The table below lists the degree of spin polarisation near the Fermi level, Fermi velocity and maximum atomic spin moment of 6 crystals that contain nickel, calculated at the RPBE level with SIESTA 5.4.2.

| crystal | degree of spin polarisation (%) | mean Fermi velocity (×10⁵ m/s) | max. spin moment of an atom (μB) |
|---|---|---|---|
| CoNiO2 (R-3m) | 99.93 | 1.18 | 2.443 |
| FeCo2Ni (P4/mmm) | 75.17 | 2.61 | 2.672 |
| FeNiPt2 (P4/mmm) | 58.44 | 3.35 | 3.068 |
| AlCoNiIr (F-43m) | 55.69 | 2.61 | 1.402 |
| NbNi3 (Cu3Au type) | 38.38 | 1.53 | 0.286 |
| FeNiIr2 (P4/mmm) | 9.64 | 3.12 | 2.453 |

The maximum atomic spin moment is largest for FeNiPt2 (3.068 μB) and smallest for NbNi3 (0.286 μB). A larger maximum atomic spin moment is mostly found in crystals whose Fermi velocity is also higher. Not all pairs follow the trend. For AlCoNiIr, the Fermi velocity is higher than for CoNiO2 (2.61 ×10⁵ m/s against 1.18 ×10⁵ m/s), while the maximum atomic spin moment of AlCoNiIr (1.402 μB) is smaller than that of CoNiO2 (2.443 μB). A mean maximum atomic spin moment of 2.731 μB is found for the 3 crystals that contain iron, against 1.377 μB for the remaining crystals.